For 8 films that contain manganese, the table gives the net spin moment per atom and surface energy as calculated with PBE in GPAW.

| crystal | crystal structure | film | net moment per atom (μB) | surface energy (J/m²) |
|---|---|---|---|---|
| MnB2(11-20) | P6/mmm | 7.5 Å | 0.660 | 2.247 |
| MnAlNi(11-20) | P6_3/mmc | 6.2 Å | 1.182 | 1.900 |
| LaMn2Ge2(101) | I4/mmm | 11.4 Å | 0.989 | 1.361 |
| Mn2NiAg(110) | P4/mmm | 6.1 Å | 2.173 | 1.350 |
| MnNiAs(110) | half-Heusler | 4.0 Å | 1.382 | 1.260 |
| BaMn2P2(101) | I4/mmm | 10.9 Å | 0.772 | 1.117 |
| ZrMnInAu(110) | P4mm | 9.8 Å | 0.704 | 0.929 |
| MnTe2(001) | Pa-3 | 13.4 Å | 1.080 | 0.315 |

The net spin moment per atom ranges from 0.660 μB for MnB2(11-20) to 2.173 μB for Mn2NiAg(110). The data show no clear connection between the net spin moment per atom and the surface energy.